## Table of Poisson's ratio, density and Young's modulus for crystals with the zinc-blende structure

PW91 calculations in GPAW 26.7.0 supply the Poisson's ratio, density and Young's modulus for the 11 crystals with the zinc-blende structure of this table.

| crystal | Poisson's ratio | density (g/cm³) | Young's modulus (GPa) |
|---|---|---|---|
| AlSb | 0.255 | 4.125 | 73.7 |
| GaSb | 0.240 | 5.332 | 71.9 |
| InP | 0.278 | 4.614 | 81.4 |
| InAs | 0.283 | 5.357 | 65.3 |
| InSb | 0.273 | 5.459 | 51.2 |
| InN | 0.313 | 6.707 | 139.1 |
| GaP | 0.242 | 3.938 | 122.9 |
| ZnO | 0.359 | 5.529 | 112.2 |
| BAs | 0.140 | 5.104 | 286.5 |
| HgO | 0.466 | 9.681 | 17.0 |
| CdO | 0.410 | 6.363 | 51.3 |

The Poisson's ratio and the density mostly rise together across the table. One exception is AlSb. It has a higher Poisson's ratio than GaSb, 0.255 against 0.240, but a lower density, 4.125 g/cm³ against 5.332 g/cm³.